### Volume per atom and band gap of crystals of space group P-3m1 that contain oxygen from calculation

This table holds calculated values, not measured ones: the volume per atom and band gap of 9 crystals of space group P-3m1 that contain oxygen, obtained with PBEsol in the unnamed code. The mean atomic mass is given by the formula and does not depend on the calculations.

```
crystal     volume per atom (Å³)  band gap (eV)  mean atomic mass (u)
Bi2O3                      15.16            1.0                    93
Ce2YO3                     14.39            0.0                    70
Ti4In2BO                   14.99            0.0                    56
BaSr2Zr3O9                 14.27            3.2                    49
LaCe2O3                    15.39            0.0                    78
Zr4In2BO                   18.16            0.0                    78
ZnCd2O3                    11.78            0.0                    56
Hf4In2BO                   17.55            0.0                   121
Y2CN2O2                    13.66            3.9                    36
```

The largest volume per atom in the table belongs to Zr4In2BO, at 18.16 Å³, and the smallest to ZnCd2O3, at 11.78 Å³. On the whole, the mean atomic mass is higher where the volume per atom is larger, though not in every case.

Compare BaSr2Zr3O9 with ZnCd2O3. Although BaSr2Zr3O9 has the larger volume per atom, 14.27 Å³ against 11.78 Å³, its mean atomic mass of 49 u is lower than that of ZnCd2O3, 56 u. Compare Bi2O3 with Ti4In2BO. With 15.16 Å³ and 14.99 Å³, the two are almost alike in volume per atom, yet the mean atomic mass is 93 u for Bi2O3 and 56 u for Ti4In2BO.